# Density of states near the Fermi level, outward shift of the neighbours and maximum shift of a host atom across a set of point defects in crystals that contain oxygen

The table below lists the density of states near the Fermi level, outward shift of the neighbours and maximum shift of a host atom of 8 point defects in crystals that contain oxygen. All values were calculated with PBE in VASP.

```
crystal    crystal structure                                                               defect  DOS within 0.4 eV of the Fermi level (states/eV per atom)  mean outward shift of neighbours (Å)  max. shift of a host atom (Å)
TiVO4                   Cmmm  Ti vacancy, +1% biaxial strain in the (001) plane, cell of 23 atoms                                                       0.05                                 0.204                            0.3
InCu3O2                 R-3m                                         Cu vacancy, cell of 23 atoms                                                       0.16                                 0.132                            0.3
Ag5Pb2O6               P-31m                                          O vacancy, cell of 25 atoms                                                       0.18                                -0.092                            0.4
MnCrO4                  Cmmm                                  Mn-on-Cr antisite, cell of 24 atoms                                                       0.32                                -0.003                            0.0
Li2IrOsO6                R-3                                         Ir vacancy, cell of 39 atoms                                                       0.45                                 0.159                            1.3
Re2PbO6                 R-3m                            O vacancy (site 2 of 3), cell of 26 atoms                                                       0.46                                 0.034                            0.8
RhIrO4                  Cmmm                  O vacancy (next to 1 Ir and 2 Rh), cell of 23 atoms                                                       0.56                                -0.064                            0.1
TiIrO4                  Cmmm                                         Ti vacancy, cell of 23 atoms                                                       0.57                                 0.161                            0.2
```

The density of states near the Fermi level spans a range from 0.05 states/eV per atom for the Ti vacancy in TiVO4 up to 0.57 states/eV per atom for the Ti vacancy in TiIrO4. These are the lowest and highest values in the table. If we compare the density of states near the Fermi level with the maximum shift of a host atom, no clear pattern appears. Knowing one of them here does not tell us much about the other. It helps to compare groups. Among the 3 crystals that contain iridium, the density of states near the Fermi level averages 0.53 states/eV per atom, whereas the remaining crystals average 0.23 states/eV per atom.